Below are maximum zone-centre phonon frequency without LO shift, minimum optical phonon frequency and band gap for 12 crystals that contain oxygen. They come from calculations with AM05, carried out in SIESTA.

| crystal | structure | max. phonon at Γ, no LO shift (cm⁻¹) | min. optical phonon at Γ (cm⁻¹) | band gap (eV) |
|---|---|---|---|---|
| SiO2 | rutile | 927 | 210.98 | 5.20 |
| RbZn2BCl2O3 | R32 | 1271 | 41.11 | 4.20 |
| NbAlO4 | Pnc2 | 867 | 142.19 | 3.00 |
| TiSiO4 | I-4m2 | 803 | 242.50 | 2.12 |
| RbBiO2 | C2/c | 509 | 60.71 | 1.98 |
| K2TaSbO6 | Fm-3m | 855 | 131.03 | 1.91 |
| Mg2TaAlO6 | Fm-3m | 958 | -303.31 | 1.69 |
| TiSnO3 | P4mm | 768 | 86.46 | 1.04 |
| CaSn2PbO6 | P4/mmm | 800 | -213.37 | 0.95 |
| Rb3K3Ag2O2 | P-4m2 | 271 | 36.86 | 0.16 |
| ZnCdCu2O4 | P4/mmm | 582 | 91.91 | 0.00 |
| CuO | P4_2/mmc | 548 | 165.16 | 0.00 |

On the whole, the maximum zone-centre phonon frequency without LO shift rises with the band gap: where the band gap is larger, the maximum zone-centre phonon frequency without LO shift is mostly higher too. Compare RbBiO2 and CaSn2PbO6: band gap 1.98 eV and 0.95 eV, maximum zone-centre phonon frequency without LO shift 509 cm⁻¹ and 800 cm⁻¹. Here the crystal with the larger band gap has the lower maximum zone-centre phonon frequency without LO shift, against the trend. As is usual for AM05, the calculated band gaps are likely to be smaller than measured ones. When the table shows a phonon frequency below zero, it should be read as imaginary. That points to a structure that is not stable as it stands in this form.